Calculated effective electron mass and band gap of crystals of three elements

The table below contains 10 crystals of three elements, together with their effective electron mass and band gap as calculated in SIESTA 5.4.2 with PBE+SOC. The crystal structures had been relaxed with PBE before these calculations. The mean atomic mass is not a result of the calculations, but follows directly from the formula.

```
crystal,structure,electron mass (mₑ),mean atomic mass (u),band gap (eV)
AlGa3O6,Cm,0.26,33.2,2.336
Cd4SeS3,R3m,0.10,78.1,0.696
SiPbO3,cubic perovskite,0.28,56.7,1.159
Be2Cd3S5,R3m,0.20,51.6,1.749
KScF4,I-4m2,2.40,26.7,6.046
Zn4SeS3,R3m,0.15,54.6,1.571
Al4Sb3As,P-43m,0.17,68.5,0.661
KAlF4,I-4m2,0.60,23.7,6.364
HgSO4,F-43m,0.48,49.4,1.844
GaB3P4,P-43m,0.25,28.3,0.409
```

The table shows a tendency for the band gap to be larger in crystals whose effective electron mass is larger. The tendency does not hold for every pair. For GaB3P4, the effective electron mass is larger than for Zn4SeS3 (0.25 mₑ and 0.15 mₑ), but the band gap is smaller (0.409 eV and 1.571 eV). A further exception is SiPbO3. Its effective electron mass of 0.28 mₑ is larger than the 0.20 mₑ of Be2Cd3S5, yet its band gap, 1.159 eV, is smaller than that of Be2Cd3S5 (1.749 eV). Among these crystals, the band gap of KAlF4 is the largest, at 6.364 eV. That of GaB3P4 is the smallest, at 0.409 eV.